Calculations with SCAN in VASP supplied the volume per atom, effective electron mass and effective hole mass shown below for 11 crystals that contain arsenic.

| crystal | structure | volume per atom (Å³) | electron mass (mₑ) | hole mass (mₑ) |
|---|---|---|---|---|
| Ga2AsP | Pmn2_1 | 21.4 | 0.166 | 0.18 |
| AlGa2As2P | P3m1 | 21.9 | 0.082 | 0.17 |
| MgAs2O6 | P-42_1m | 9.7 | 0.241 | 2.32 |
| AlGaInAs3 | P3m1 | 24.5 | 0.042 | 0.11 |
| BaNbAsO6 | P312 | 14.8 | 0.732 | 1.54 |
| Li6AsP | P-6m2 | 15.2 | 0.307 | 0.56 |
| Na6SbAsO8 | P23 | 14.1 | 0.455 | 4.14 |
| Ga2BSbAs2 | P3m1 | 21.2 | 0.194 | 0.14 |
| Al2GaAs3 | I-4m2 | 22.8 | 0.122 | 0.21 |
| Na2Be2SbAs | P-6m2 | 20.8 | 0.464 | 0.31 |
| Mg6Sb3As | R-3m | 27.3 | 0.256 | 0.36 |

The volume per atom ranges from 9.7 Å³ for MgAs2O6 to 27.3 Å³ for Mg6Sb3As. There is a general tendency for the effective hole mass to be smaller in crystals with a larger volume per atom. One exception is Mg6Sb3As: its volume per atom of 27.3 Å³ is larger than the 21.2 Å³ of Ga2BSbAs2, but its effective hole mass, 0.36 mₑ, is larger than that of Ga2BSbAs2, 0.14 mₑ. Among the entries, 3 crystals contain oxygen. Their mean volume per atom is 12.9 Å³, while that of the others is 21.9 Å³.